# Mean nearest-neighbour distance and Young's modulus of crystals of space group P-1

The table lists the mean nearest-neighbour distance and Young's modulus of 11 crystals of space group P-1, calculated with MACE-MPA-0+D3(BJ) in MACE.

```
crystal         mean nearest-neighbour distance (Å)  Young's modulus (GPa)
Sb4Te3Se3                                      2.88                     37
Sn3Se2S4                                       2.60                     59
Ba2Sr2Zr3HfO12                                 2.22                    209
Ba2Sr2ZrHf3O12                                 2.21                    225
Na2CaZrO4                                      2.21                    147
Na2ZnSnO4                                      2.17                    150
Sc8Al2GaInN12                                  2.17                    346
In2Ge4O11                                      1.80                     59
Ga2Ge4O11                                      1.76                     68
Al2Ge4O11                                      1.75                     73
H5SeC9ClO                                      1.28                     15
```

At 346 GPa, the Young's modulus of Sc8Al2GaInN12 is the highest in the set. H5SeC9ClO has the lowest, 15 GPa. The Young's modulus gives no useful indication of the mean nearest-neighbour distance here. Crystals that contain selenium, 3 in all, average 37 GPa in Young's modulus, against 160 GPa for the remainder.